Films with (10-10) faces: mean nearest-neighbour distance and surface energy

The table lists the mean nearest-neighbour distance and surface energy of 7 films with (10-10) faces, calculated with MACE-MPA-0 in MACE.

```
crystal          crystal structure    film  mean nearest-neighbour distance (Å)  surface energy (J/m²)
HfN(10-10)               NiAs type   8.1 Å                               2.2102                    1.8
NiBi(10-10)              NiAs type  10.9 Å                               2.6406                    0.7
PtBi2(10-10)                  P31m   5.8 Å                               2.7290                    0.6
MnFe2(10-10)                 P-3m1   6.8 Å                               2.3878                    2.7
NiPtTe2(10-10)               P-3m1  14.5 Å                               2.6714                    0.3
Hf3As2S3(10-10)              P-62m  18.5 Å                               2.5084                    1.4
MnPdGe(10-10)                P-62m  10.1 Å                               2.5757                    1.2
```

MnFe2(10-10) has the highest surface energy in the table, at 2.7 J/m², and NiPtTe2(10-10) the lowest, at 0.3 J/m². Crystals with a higher surface energy mostly have a smaller mean nearest-neighbour distance. One exception is PtBi2(10-10) compared with NiPtTe2(10-10). Its surface energy is higher (0.6 J/m² against 0.3 J/m²), while its mean nearest-neighbour distance is larger (2.7290 Å against 2.6714 Å).